Here we collect 11 crystals of space group C2 and list their effective electron mass, maximum zone-centre phonon frequency without LO shift, Young's modulus and static permittivity. All values were calculated with PBE, using VASP. Keep in mind that such calculations say nothing about whether every one of these crystals can actually be made, and some are known only on paper.

| crystal | electron mass (mₑ) | max. phonon at Γ, no LO shift (cm⁻¹) | Young's modulus (GPa) | static relative permittivity |
|---|---|---|---|---|
| Al2B3As5 | 0.361 | 604.66 | 171.6 | 11.88 |
| AlGaN2O8 | 0.641 | 976.01 | 77.3 | 6.39 |
| Si3SnO8 | 0.803 | 1155.89 | 41.7 | 4.68 |
| SiO2 | 0.583 | 1165.15 | 55.7 | 3.45 |
| MgSi2SnO7 | 0.449 | 1121.26 | 178.0 | 9.94 |
| Si3CO8 | 0.532 | 1161.90 | 101.5 | 4.83 |
| Si2SnO6 | 0.605 | 1056.62 | 56.0 | 5.69 |
| ScInSi2O7 | 0.532 | 1107.22 | 172.7 | 10.04 |
| Si2CO6 | 0.531 | 1149.91 | 154.6 | 5.59 |
| HfSi2O6 | 0.556 | 1065.63 | 53.8 | 4.83 |
| Zr2GeO6 | 0.695 | 913.65 | 21.5 | 5.65 |

If we sort the table by static permittivity, Al2B3As5 comes out on top with 11.88 and SiO2 at the bottom with 3.45. Compare static permittivity and maximum zone-centre phonon frequency without LO shift and you find that the higher the static permittivity, the lower the maximum zone-centre phonon frequency without LO shift, in most but not all cases.

The tendency does not hold everywhere. Take ScInSi2O7 and Zr2GeO6: ScInSi2O7 has the higher static permittivity, 10.04 against 5.65, but its maximum zone-centre phonon frequency without LO shift of 1107.22 cm⁻¹ is higher than the 913.65 cm⁻¹ of Zr2GeO6. Another pair that goes against the trend is MgSi2SnO7 and Si2SnO6. The static permittivity of MgSi2SnO7 is higher, 9.94 versus 5.69, but its maximum zone-centre phonon frequency without LO shift of 1121.26 cm⁻¹ is higher than the 1056.62 cm⁻¹ of Si2SnO6. Si2CO6 and Zr2GeO6 have nearly the same static permittivity, 5.59 and 5.65, but clearly different maximum zone-centre phonon frequencies without LO shift: 1149.91 cm⁻¹ and 913.65 cm⁻¹.